## Crystals that contain tin: calculated elastic constant C13 and Young's modulus

What follows is a table of 15 crystals that contain tin with their elastic constant C13 and Young's modulus. None of the values is measured. All were calculated at the SevenNet-l3i5+D3(BJ) level using SevenNet.

| crystal | structure | C13 (GPa) | Young's modulus (GPa) |
|---|---|---|---|
| ZnSnSe2 | R3m | 21.53 | 25 |
| SnSe2 | CdI2 type | 16.79 | 39 |
| HfSn3Se6S2 | P3m1 | 15.39 | 44 |
| TiSnSe3S | P3m1 | 19.52 | 46 |
| TiSnSe2S2 | P3m1 | 18.24 | 48 |
| Sn3SeS5 | P3m1 | 15.04 | 48 |
| Pt2SnS6 | P-31m | 22.18 | 53 |
| CeCuSnH | P-3m1 | 70.43 | 85 |
| Sn3N4 | P6_3/m | 67.35 | 93 |
| ZnSnO3 | R3m | 127.76 | 98 |
| Cu2GeSnO6 | R3 | 138.16 | 131 |
| Cd2GeSnO6 | R3 | 107.84 | 188 |
| Ge5SnN8 | I-4 | 145.78 | 211 |
| Zn2GeSnO6 | R3 | 118.68 | 216 |
| Mg2GeSnO6 | R3 | 107.33 | 242 |

The elastic constant C13 spans from 15.04 GPa for Sn3SeS5 up to 145.78 GPa for Ge5SnN8. On the whole, crystals with a higher elastic constant C13 also have a higher Young's modulus, though the pattern is not without exceptions. One exception is ZnSnSe2 compared with Sn3SeS5. Although the elastic constant C13 of ZnSnSe2 is higher, at 21.53 GPa against 15.04 GPa, its Young's modulus of 25 GPa is lower than the 48 GPa of Sn3SeS5. Grouping by whether they contain germanium, we find a mean elastic constant C13 of 123.56 GPa for the 5 that do and 39.42 GPa for those that do not.